Computed density of states near the Fermi level, formation energy, Fermi velocity and volume per atom of crystals that contain bismuth

The data set covers 7 crystals that contain bismuth. For each crystal it gives density of states near the Fermi level, formation energy, Fermi velocity and volume per atom, calculated with PBEsol using VASP.

| crystal | DOS within 0.2 eV of the Fermi level (states/eV per atom) | formation energy (eV/atom) | mean Fermi velocity (×10⁵ m/s) | volume per atom (Å³) |
|---|---|---|---|---|
| NiReBi (half-Heusler) | 1.302 | 0.989 | 2.37 | 18.270 |
| AlBBiAs (P3m1) | 0.368 | 0.295 | 8.85 | 20.142 |
| ZnPbBi2 (P4/mmm) | 0.504 | 0.131 | 10.03 | 26.845 |
| AuBi (P4/mmm) | 0.414 | 0.057 | 11.15 | 22.953 |
| TlBi (R-3m) | 0.595 | 0.028 | 9.69 | 29.809 |
| PbBi (P2_1/m) | 0.512 | 0.021 | 8.69 | 31.204 |
| TlBi2 (P6/mmm) | 0.474 | -0.020 | 10.75 | 30.599 |

The formation energy ranges from -0.020 eV/atom for TlBi2 to 0.989 eV/atom for NiReBi. A higher formation energy tends to go with a smaller volume per atom. Compare ZnPbBi2 with AuBi. The formation energy of ZnPbBi2, 0.131 eV/atom, is higher than the 0.057 eV/atom of AuBi. The volume per atom of ZnPbBi2, 26.845 Å³, is larger than the 22.953 Å³ of AuBi. This goes against the tendency.